### Crystals that contain sulfur: bulk modulus and band gap

The table below holds 10 crystals that contain sulfur. Its columns give the bulk modulus and band gap. The values come from calculations with r2SCAN in the unnamed plane-wave code.

| crystal | bulk modulus (GPa) | band gap (eV) |
|---|---|---|
| Sn4TeSeS6 (R3m) | 41.9 | 0.578 |
| Li2CdSiS4 (I-4) | 43.5 | 3.741 |
| Y3Au3Se4S2 (R3) | 49.4 | 0.196 |
| BeCd3Se2S2 (Cmm2) | 62.0 | 1.764 |
| In2Cu2Se3S (C2) | 64.1 | 0.146 |
| MgGaInS4 (R3m) | 73.9 | 1.221 |
| Lu2SeS (P4/mmm) | 101.1 | 0.000 |
| Lu4SeS3 (Pm-3m) | 106.1 | 0.000 |
| NiS (NiAs type) | 146.0 | 0.000 |
| Hf2Ni3S2 (R-3m) | 146.9 | 0.000 |

Look at the band gap and the bulk modulus side by side. Where the band gap is larger, the bulk modulus is mostly lower. BeCd3Se2S2 and Sn4TeSeS6 do not fit the tendency. BeCd3Se2S2 has a larger band gap (1.764 eV, against 0.578 eV for Sn4TeSeS6). Its bulk modulus is higher all the same (62.0 GPa, against 41.9 GPa). We see the same break with MgGaInS4 and Y3Au3Se4S2. For MgGaInS4, the band gap is 1.221 eV. For Y3Au3Se4S2, it is 0.196 eV. So MgGaInS4 has the larger band gap of the two. Still, its bulk modulus is higher: 73.9 GPa for MgGaInS4 and 49.4 GPa for Y3Au3Se4S2.